Table of density, maximum zone-centre phonon frequency without LO shift and mean nearest-neighbour distance for crystals of space group R-3

MACE was used with MACE-MPA-0 to calculate the density, maximum zone-centre phonon frequency without LO shift and mean nearest-neighbour distance of the 18 crystals of space group R-3 tabulated below. Please note that the mean atomic mass is fixed by the formula alone and is not one of the calculated quantities.

```
crystal     mean atomic mass (u)  density (g/cm³)  max. phonon at Γ, no LO shift (cm⁻¹)  mean nearest-neighbour distance (Å)
CdCuC2O6                    29.6             4.54                               1322.66                               1.4856
Na2MgSi2O6                  20.2             2.70                               1019.71                               1.7871
FeNiGe2O6                   35.6             5.19                                610.94                               1.9310
ScGaO3                      32.5             4.91                                633.73                               1.9887
Li2NbBiO6                   41.2             5.75                                710.55                               2.0189
NbAg2OsO6                   59.5             8.13                                786.27                               2.0589
CuSnO3                      46.1             6.53                                523.07                               2.0746
La2VCrO6                    47.7             6.41                                661.76                               2.0921
CrMo2N3                     47.7             8.37                                626.42                               2.0973
La2GaInO6                   55.8             7.00                                629.26                               2.0983
Ca2LaIrO6                   50.7             5.86                                639.06                               2.1065
Y6MoO12                     43.2             5.15                                726.69                               2.1187
LaScB2Se6                   67.9             4.39                                627.82                               2.1431
AlGaSe3                     66.7             5.04                                267.66                               2.4909
NiMo6Se8                    84.4             6.91                                279.44                               2.4957
Co2Te3                     100.1             7.94                                210.86                               2.5766
MgGeSe3                     66.8             4.76                                230.01                               2.6050
La2CoNiTe6                 116.1             7.29                                161.91                               2.7885
```

- Across the set, mean nearest-neighbour distance ranges from 1.4856 Å for CdCuC2O6 to 2.7885 Å for La2CoNiTe6.
- Crystals with a larger mean nearest-neighbour distance generally also have a higher mean atomic mass, although the pattern is not without exceptions.
- Y6MoO12 and NbAg2OsO6 go against this tendency. The mean nearest-neighbour distance of Y6MoO12 is larger (2.1187 Å compared with 2.0589 Å), but its mean atomic mass, at 43.2 u, is lower than the 59.5 u of NbAg2OsO6.